For this report, the mean nearest-neighbour distance and density of 11 crystals that contain copper were calculated with SevenNet-l3i5 using SevenNet, and the results are collected in the following table. While the other values come from the calculations, the mean atomic mass is fixed by the formula of each crystal.

| crystal | mean atomic mass (u) | mean nearest-neighbour distance (Å) | density (g/cm³) |
|---|---|---|---|
| Y4In3Cu (Im-3m) | 95 | 3.22 | 6.2 |
| CuPd2Sn3 (R-3c) | 105 | 2.67 | 8.6 |
| Cu5Sn3 (P-6m2) | 84 | 2.60 | 8.2 |
| NiCuSn2 (Pmma) | 90 | 2.56 | 8.2 |
| Ga2Cu (P4/mmm) | 68 | 2.54 | 6.7 |
| Ti4CoNiCu2 (P4mm) | 55 | 2.52 | 6.4 |
| LiCu2P2 (I4/mmm) | 39 | 2.38 | 4.5 |
| LaGdCuO4 (Cmcm) | 61 | 2.17 | 7.2 |
| SrCu2O3 (Cmmm) | 44 | 2.03 | 5.3 |
| Li2Cu2NCl (Immm) | 32 | 1.95 | 3.3 |
| Cu8SeSO2 (F-43m) | 54 | 1.93 | 5.4 |

In most cases, the crystals with a larger mean nearest-neighbour distance are also the ones whose mean atomic mass is higher, so the two properties tend to rise together. When LiCu2P2 and Cu8SeSO2 are compared, the tendency is reversed: LiCu2P2 has the larger mean nearest-neighbour distance, 2.38 Å against 1.93 Å, yet its mean atomic mass is lower, 39 u against 54 u. With a mean nearest-neighbour distance of 2.56 Å, NiCuSn2 is very close to Ti4CoNiCu2 at 2.52 Å, yet the mean atomic mass of NiCuSn2 is 90 u compared with 55 u for Ti4CoNiCu2.